Table of maximum zone-centre phonon frequency without LO shift and shear modulus for crystals that contain fluorine

This table contains maximum zone-centre phonon frequency without LO shift and shear modulus of 6 crystals that contain fluorine, computed at the PBE level with VASP 6.6.1. Values of mean atomic mass are taken from the formula and were not calculated.

| crystal | structure | max. phonon at Γ, no LO shift (cm⁻¹) | mean atomic mass (u) | shear modulus (GPa) |
|---|---|---|---|---|
| InH2F | P4/mmm | 1578.17 | 34.0 | 26.5 |
| Sr3CdF8 | Pm-3m | 350.80 | 43.9 | 27.0 |
| AlF3 | R-3c | 685.20 | 21.0 | 60.1 |
| RbKZn2F6 | Fm-3m | 479.35 | 36.9 | 33.6 |
| Cs2NaInF6 | Fm-3m | 447.81 | 51.8 | 16.9 |
| CsF | rock salt | 102.90 | 76.0 | 9.8 |

Crystals with a higher mean atomic mass mostly have a lower shear modulus. Not all crystals follow this pattern. For Sr3CdF8, the mean atomic mass is 43.9 u and thus higher than the 34.0 u of InH2F, while the shear modulus of Sr3CdF8 (27.0 GPa) is higher than that of InH2F (26.5 GPa). AlF3 shows the highest shear modulus of the table and CsF the lowest.